The substitution energy, distance to the site's neighbours and maximum gap near the Fermi level given here for 9 point defects in crystals that contain tellurium come from PBEsol calculations in the unnamed plane-wave code.

| crystal | crystal structure | defect | substitution energy (eV) | mean distance to neighbours (Å) | max. gap near the Fermi level (eV) |
|---|---|---|---|---|---|
| Mg2AlAgTe4 | I-42m | Ti-doped, cell of 40 atoms | 0.61 | 2.6684 | 1.1 |
| InTe | – | Zn-doped, sheet, cell of 36 atoms | 0.72 | 2.6307 | 1.2 |
| TaCu3Te4 | P-43m | P-doped, cell of 32 atoms | 0.78 | 2.3087 | 0.9 |
| BiSb3Te6 | – | P-doped, sheet, cell of 30 atoms | 0.86 | 2.5139 | 0.3 |
| MgZnCd2TeS3 | Pm | In-doped, cell of 32 atoms | 1.07 | 2.6579 | 0.9 |
| ZnCd2Te3 | Imm2 | Ag-doped, cell of 30 atoms | 1.18 | 2.7253 | 0.7 |
| Zn4BeTe2Se3 | Imm2 | Ga-doped, cell of 30 atoms | 1.25 | 2.6297 | 0.9 |
| Ga2Ag2TeS3 | C2 | P-doped, cell of 32 atoms | 1.40 | 2.3561 | 0.5 |
| Pb7Te2S5 | C2/m | Cu-doped, cell of 28 atoms | 1.54 | 2.7732 | 0.3 |

- The highest substitution energy belongs to Cu-doped Pb7Te2S5 (1.54 eV), the lowest substitution energy to Ti-doped Mg2AlAgTe4 (0.61 eV).
- Where the substitution energy is higher, the maximum gap near the Fermi level is mostly smaller.
- Ga-doped Zn4BeTe2Se3 is an exception: its substitution energy is higher than that of P-doped BiSb3Te6 (1.25 eV against 0.86 eV), yet its maximum gap near the Fermi level is larger (0.9 eV against 0.3 eV).
- Crystals that contain sulfur (3 in the table) average 1.34 eV in substitution energy, the remaining ones 0.90 eV.

Each defect is neutral, and its energy is for exchange of atoms with the pure elements.